# Crystals of space group P-6m2: calculated minimum optical phonon frequency, elastic constant C44 and Debye temperature

The table lists the minimum optical phonon frequency, elastic constant C44 and Debye temperature of 12 crystals of space group P-6m2. All values were calculated with PET-OMat-S in UPET 0.3.1.

```
crystal     min. optical phonon at Γ (cm⁻¹)  C44 (GPa)  elastic Debye temperature (K)
Na3I2Br                                  27       4.53                          148.6
ScV2BrN2                                111      62.54                          573.5
VW2N3                                    87     131.45                          566.1
Co6NiPt                                 102      79.91                          426.5
NaSmNi4Si2                               54      16.34                          313.5
LaScO3                                   89      18.50                          363.3
TiTaN2                                  175      99.76                          576.3
CuAuSn2                                  43      28.36                          192.1
Hf6VSiC4                                 42     104.86                          409.9
TiTa2CN2                                107     133.13                          579.5
CrMoCN                                  124     229.84                          821.5
InCu2Sb                                 108      41.09                          244.7
```

The data show a tendency for the elastic constant C44 and the Debye temperature to move together. A crystal with a higher elastic constant C44 mostly has a higher Debye temperature. A counterexample is found in Hf6VSiC4 and ScV2BrN2. With 104.86 GPa against 62.54 GPa, Hf6VSiC4 has the higher elastic constant C44. With 409.9 K against 573.5 K, its Debye temperature is still lower than that of ScV2BrN2. The 3 crystals that contain carbon have a mean elastic constant C44 of 155.94 GPa. The remaining crystals average 53.61 GPa. The elastic constant C44 ranges from 4.53 GPa for Na3I2Br to 229.84 GPa for CrMoCN.